For each of 11 crystals that contain lithium, elastic constant C44 and maximum zone-centre phonon frequency without LO shift are given. These were obtained with PET-OMAD-S, run in UPET 0.3.1.

| crystal | structure | C44 (GPa) | max. phonon at Γ, no LO shift (cm⁻¹) |
|---|---|---|---|
| Li2ZnGe | F-43m | 53.5 | 373.54 |
| Li6GaCu | P-6m2 | 9.3 | 428.13 |
| LiSbS3 | R3c | 27.4 | 337.05 |
| LiCSN | R3m | 6.0 | 2178.48 |
| Li2GaRh | F-43m | 61.6 | 430.62 |
| LiCdAs | half-Heusler | 31.9 | 258.09 |
| LiZnPt6 | P4/mmm | 110.0 | 371.92 |
| LiZn2 | P6/mmm | 14.4 | 288.23 |
| LiGaCdPt | F-43m | 47.0 | 333.02 |
| Li2Pb5 | P4/mbm | 7.3 | 244.59 |
| Li2NbVO6 | R-3 | 102.6 | 854.60 |

At 2178.48 cm⁻¹, the maximum zone-centre phonon frequency without LO shift of LiCSN is the highest in the table. The lowest is that of Li2Pb5, at 244.59 cm⁻¹. The maximum zone-centre phonon frequency without LO shift and the elastic constant C44 vary independently of each other in this set, as far as can be seen. Li6GaCu and Li2GaRh have nearly the same maximum zone-centre phonon frequency without LO shift (428.13 cm⁻¹ and 430.62 cm⁻¹), but their elastic constant C44 differs clearly: 9.3 GPa against 61.6 GPa.